For 19 point defects in crystals that contain oxygen, the defect formation energy and gap between filled and empty levels were calculated with PBEsol, using VASP, and the results are collected in the table.

| crystal | crystal structure | defect | defect formation energy (eV) | gap between filled and empty levels (eV) |
|---|---|---|---|---|
| CdO | wurtzite | Xe interstitial, cell of 37 atoms | 3.817 | 0.0 |
| NiCO3 | R-3c | H interstitial, cell of 41 atoms | 1.324 | 0.0 |
| WMoO6 | P4/nmm | O vacancy (next to 1 Mo), cell of 31 atoms | 2.322 | 0.0 |
| Al2GaInO6 | R3 | In-on-Al antisite (site 2 of 2), cell of 40 atoms | 4.358 | 3.0 |
| SiGeO4 | P2_1 | Li interstitial, cell of 25 atoms | -0.530 | 0.0 |
| CaSO4 | Cmcm | S vacancy, cell of 35 atoms | 13.950 | 1.4 |
| TiO2 | P6_422 | Ti vacancy, cell of 26 atoms | 5.074 | 0.3 |
| ZrHfSiGeO8 | I-4m2 | O vacancy (next to 1 Ge), cell of 35 atoms | 3.774 | 3.3 |
| MgZnO2 | P3m1 | Mg-on-Zn antisite (site 1 of 2), cell of 32 atoms | -2.465 | 1.7 |
| NaLiTa2O6 | R3 | He interstitial, cell of 41 atoms | 0.981 | 4.5 |
| SrTiO3 | cubic perovskite | H interstitial, cell of 41 atoms | 3.221 | 0.3 |
| Mg2ZnO3 | Immm | Zn-on-Mg antisite, +1.5% biaxial strain in the (001) plane, cell of 30 atoms | 2.873 | 2.4 |
| K2SnO3 | Pnma | O vacancy (next to 1 Sn), cell of 23 atoms | 2.823 | 1.7 |
| Ta3NbO10 | P1 | Ta vacancy (site 1 of 3), cell of 27 atoms | 13.261 | 1.1 |
| Y2TaNbO8 | C2 | H interstitial, cell of 25 atoms | 1.523 | 0.1 |
| Ta2NbSbO10 | Cm | O vacancy (site 1 of 8), cell of 27 atoms | 2.057 | 2.3 |
| YVO4 | I4_1/amd | V-on-Y antisite, cell of 36 atoms | 6.074 | 0.7 |
| Si2GeO6 | C2 | O vacancy (site 1 of 3), cell of 35 atoms | 4.132 | 4.6 |
| Si2CO6 | C2 | Si-on-C antisite, cell of 36 atoms | -5.049 | 6.1 |

The highest defect formation energy in this set belongs to the S vacancy in CaSO4 (13.950 eV) and the lowest to the Si-on-C antisite in Si2CO6 (-5.049 eV). For this set of crystals, knowing the gap between filled and empty levels says little about the defect formation energy. The defect energies are given for neutral defects, with atoms exchanged with the pure elements.